**Crystals that contain chromium: maximum atomic spin moments**

The following table holds calculated values. It gives the maximum atomic spin moments for 10 crystals that contain chromium. The calculations used PBE in VASP. The column for mean atomic mass needs no calculation. It is taken from the chemical formula.

| crystal | structure | mean atomic mass (u) | max. spin moment of an atom (μB) |
|---|---|---|---|
| Sr2Cr2In | C2/c | 79 | 3.8 |
| CrNiC2O6 | R-3 | 23 | 3.3 |
| CrNiP | Pnma | 47 | 2.4 |
| Mg3Cr2Si | Fd-3m | 34 | 2.2 |
| CrW4MoN6 | P1 | 81 | 2.1 |
| MnCr3Si4 | R3 | 40 | 1.4 |
| NbCrP | Pnma | 59 | 1.4 |
| Zr2CrRe2B6 | C2/c | 61 | 0.0 |
| TaCrBe4 | P6_3/mmc | 45 | 0.0 |
| Nb2CrB2 | P4/mbm | 52 | 0.0 |

The maximum atomic spin moment does not follow the mean atomic mass in any clear way here.